Substitution energy, distance to the site's neighbours and change in volume per atom for zirconium-doped crystals

Given below: substitution energy, distance to the site's neighbours and change in volume per atom of 10 zirconium-doped crystals. All values were calculated with PBE, using GPAW 26.7.0.

```
crystal   crystal structure                                                                 defect  substitution energy (eV)  mean distance to neighbours (Å)  change in volume (%)
CaBe2Ge2             P4/nmm                                             Zr-doped, cell of 40 atoms                     0.972                             3.08                 -1.37
Hf2Cu                I4/mmm                                             Zr-doped, cell of 27 atoms                     0.020                             3.05                  0.15
ScFe2           cubic Laves                                             Zr-doped, cell of 24 atoms                    -0.148                             2.93                  0.39
NbCo2           cubic Laves                                             Zr-doped, cell of 24 atoms                    -0.447                             2.87                  1.10
TaB2                 P6/mmm  Zr-doped, +0.75% biaxial strain in the (0001) plane, cell of 24 atoms                    -1.241                             2.47                  0.72
HfC               rock salt                                             Zr-doped, cell of 32 atoms                     0.091                             2.34                  0.17
TiNbC                  P3m1                                             Zr-doped, cell of 27 atoms                     0.117                             2.26                  1.26
TiTaWC3                I4mm                                             Zr-doped, cell of 30 atoms                    -0.328                             2.25                  0.93
SrGa2H2               P-3m1                                             Zr-doped, cell of 40 atoms                     2.611                             2.20                 -3.83
Rb2NaYF6              Fm-3m                                             Zr-doped, cell of 40 atoms                     3.062                             2.10                 -0.21
```

The substitution energy tends to be lower where the change in volume per atom is larger. Zr-doped TiNbC and Zr-doped ScFe2 go against this. Zr-doped TiNbC has the larger change in volume per atom (1.26 % against 0.39 %), yet its substitution energy is higher: 0.117 eV against -0.148 eV.